**Table of gap between filled and empty levels and maximum atomic spin moment for point defects in crystals that contain niobium**

Please find below the gap between filled and empty levels and maximum atomic spin moment of 7 point defects in crystals that contain niobium, which I calculated with PBEsol in SIESTA. All structures had first been relaxed with PBE, and the calculations were made on those.

```
crystal	crystal structure	defect	gap between filled and empty levels (eV)	max. spin moment of an atom (μB)
Li16Nb2N8O	R-3	N interstitial, cell of 28 atoms	0.66	0.4
TaNbO5	Pmc2_1	5% N	0.86	0.7
NbTl3Se2S2	Fmm2	S-on-Tl antisite (6-fold site), cell of 32 atoms	0.03	0.3
YNbSi2O8	I-4	In-doped, cell of 24 atoms	0.00	0.2
YNbO4	P2/c	N-doped, cell of 24 atoms	0.69	0.6
LaNbO4	I4_1/a	Ba-doped, cell of 24 atoms	0.00	0.1
Li2TaNbO6	R3	F interstitial, cell of 41 atoms	0.00	0.2
```

Crystals with a larger maximum atomic spin moment tend, on the whole, to have a larger gap between filled and empty levels as well.